Volume per atom and formation energy computed for crystals that contain strontium

Listed below are the volume per atom and formation energy of 10 crystals that contain strontium. All values were calculated with PBEsol using ABINIT.

```
crystal,structure,volume per atom (Å³),formation energy (eV/atom)
Sr3SiO,Imma,24.794,-1.3852
KSrTi2O6,P4/mmm,11.852,-2.8125
SrCO3,R-3c,14.193,-2.3240
Sr2ZrTiO6,P4mm,13.056,-3.2935
SrCaC2O6,R-3,13.088,-2.3375
Sr5CaBi2N2,I4/mmm,26.817,-0.9890
BaSr2Ti3O9,P-3m1,12.025,-3.2485
Ba2SrHg3,P-3m1,33.109,-0.5671
Sr2SO,Pmma,21.269,-2.2939
BaSrNbBiO6,I-4,15.031,-2.5241
```

- A tendency is seen for the volume per atom to be larger in crystals whose formation energy is higher.
- An exception is KSrTi2O6: its formation energy is higher than that of Sr2ZrTiO6 (-2.8125 eV/atom against -3.2935 eV/atom), yet its volume per atom is smaller (11.852 Å³ against 13.056 Å³).
- Crystals that contain titanium, 3 in number, have a mean volume per atom of 12.311 Å³. For the others the mean is 21.186 Å³.
- The largest volume per atom in the table is found for Ba2SrHg3 (33.109 Å³), the smallest for KSrTi2O6 (11.852 Å³).